Here we summarize r2SCAN calculations in VASP 6.6.1 of the density, band gap and mean nearest-neighbour distance for 9 crystals of space group Pm that contain nitrogen.

```
crystal,density (g/cm³),band gap (eV),mean nearest-neighbour distance (Å)
SiC3N4,3.3,1.80,1.491
AlGaB2N4,4.3,4.45,1.646
ScAlGaInN4,5.1,2.44,1.960
AlIn2PN4,5.1,0.00,1.820
AlIn2AsN4,5.7,0.30,1.949
Hf3Ge3N8,7.2,1.75,1.904
NbMoCN,8.4,0.00,2.176
Zr3Hf3C2N4,10.2,0.00,2.273
Ta7NbC2N2,14.3,0.00,2.174
```

Taking only the 4 crystals that contain carbon, the mean band gap is 0.45 eV. The remaining crystals average 1.79 eV. As a rule, the density is lower where the band gap is larger, with some exceptions. The trend does not hold for Hf3Ge3N8 and AlIn2PN4. With 1.75 eV against 0.00 eV, Hf3Ge3N8 has the larger band gap, and still its density, at 7.2 g/cm³, is higher than that of AlIn2PN4, at 5.1 g/cm³.